Computed minimum direct gap, mean nearest-neighbour distance and effective hole mass for single layers

The table below lists the minimum direct gap, mean nearest-neighbour distance and effective hole mass of 8 single layers, all calculated with r2SCAN+D3(BJ) in GPAW 26.7.0.

| crystal | minimum direct gap (eV) | mean nearest-neighbour distance (Å) | hole mass (mₑ) |
|---|---|---|---|
| Ga2In2Se3S | 2.302 | 2.51 | 3.7 |
| SbI3 | 2.556 | 3.04 | 1.4 |
| BiTeCl | 2.246 | 2.97 | 1.3 |
| MgCl2 | 7.085 | 2.50 | 1.0 |
| WMoSe4 | 1.593 | 2.53 | 0.5 |
| W2Se3S | 1.746 | 2.47 | 0.4 |
| GeAs | 1.910 | 2.44 | 0.4 |
| Ga4TeSeS2 | 1.914 | 2.43 | 0.2 |

There is a general tendency for the mean nearest-neighbour distance to be larger in crystals whose effective hole mass is larger. The tendency does not hold for every pair. Ga2In2Se3S has the larger effective hole mass (3.7 mₑ against 1.3 mₑ for BiTeCl), yet its mean nearest-neighbour distance of 2.51 Å is smaller than that of BiTeCl, at 2.97 Å. At one end of the range stands Ga2In2Se3S, whose effective hole mass of 3.7 mₑ is the largest in the table, and at the other end Ga4TeSeS2, with 0.2 mₑ.